**Point defects in crystals that contain oxygen compared by distance to the site's neighbours, gap between filled and empty levels and change in volume per atom**

For 10 point defects in crystals that contain oxygen, we calculated distance to the site's neighbours, gap between filled and empty levels and change in volume per atom with r2SCAN, using the unnamed plane-wave code. The results are given in the following table.

```
crystal     crystal structure                      defect  mean distance to neighbours (Å)  gap between filled and empty levels (eV)  change in volume (%)
BaO                 NiAs type  As-doped, cell of 48 atoms                           3.0760                                      0.75                   3.5
MgZnO2                   C2/m  In-doped, cell of 24 atoms                           2.2129                                      0.00                   5.2
InCuO2                   R-3m                     12.5% S                           2.1288                                      0.72                   3.7
Ta2NiO6              P4_2/mnm  Cu-doped, cell of 36 atoms                           2.0958                                      0.80                   0.3
ScTaO4                   P2/c                      25% Hf                           2.0867                                      0.00                   1.7
ZrTiO4                 Pmc2_1   N-doped, cell of 24 atoms                           2.0831                                      1.11                   0.6
CaNi4O8                  R-3m   F-doped, cell of 26 atoms                           2.0783                                      0.00                  -0.3
Zr3Hf3N4O6                 Cm                     11.1% V                           2.0634                                      1.03                  -1.1
MgBi2O6              P4_2/mnm  Ti-doped, cell of 36 atoms                           1.9834                                      0.00                  -1.8
In2Ge2O7                 C2/m                      25% Si                           1.6375                                      2.92                  -2.2
```

The distance to the site's neighbours and the change in volume per atom tend to rise together: a larger distance to the site's neighbours usually comes with a larger change in volume per atom. Against this trend, As-doped BaO has a larger distance to the site's neighbours than In-doped MgZnO2 (3.0760 Å versus 2.2129 Å), and still the change in volume per atom of As-doped BaO is smaller: 3.5 % against 5.2 %. InCuO2 with 12.5% S and Cu-doped Ta2NiO6 have nearly the same distance to the site's neighbours (2.1288 Å and 2.0958 Å), but their change in volume per atom differs clearly: 3.7 % against 0.3 %.